## Overview of the gap between filled and empty levels and maximum atomic spin moment of point defects in crystals that contain cadmium

For 8 point defects in crystals that contain cadmium, I calculated the gap between filled and empty levels and maximum atomic spin moment with PBEsol as implemented in VASP 6.6.1. The results are collected in the following table.

| crystal | crystal structure | defect | gap between filled and empty levels (eV) | max. spin moment of an atom (μB) |
|---|---|---|---|---|
| Mg3CdO4 | P-4m2 | Cu-doped, cell of 32 atoms | 0.140 | 0.576 |
| Zn5CdSe3S3 | P3m1 | Zn vacancy (site 3 of 5), cell of 35 atoms | 0.000 | 0.020 |
| Al2CdS4 | I-4 | Zn-doped, cell of 35 atoms | 0.000 | 0.091 |
| ZnAl4CdO8 | F-43m | Al vacancy, cell of 27 atoms | 0.000 | 0.418 |
| ScInCdO4 | R3m | middle pair of N dopants, cell of 28 atoms | 0.302 | 0.472 |
| MgCdSeS | Pmm2 | P-doped, cell of 32 atoms | 0.076 | 0.223 |
| CdS | Imm2 | Mn-doped, −1% biaxial strain in the (110) plane, cell of 32 atoms | 0.716 | 4.172 |
| HfCdAs2O8 | I-4m2 | Si-doped, cell of 36 atoms | 0.000 | 0.144 |

In general, the maximum atomic spin moment is larger where the gap between filled and empty levels is larger, though not in every case. This does not hold for ScInCdO4 (middle pair of N dopants) and Cu-doped Mg3CdO4. Although the gap between filled and empty levels of ScInCdO4 (middle pair of N dopants) is larger (0.302 eV compared with 0.140 eV), its maximum atomic spin moment of 0.472 μB is smaller than the 0.576 μB of Cu-doped Mg3CdO4.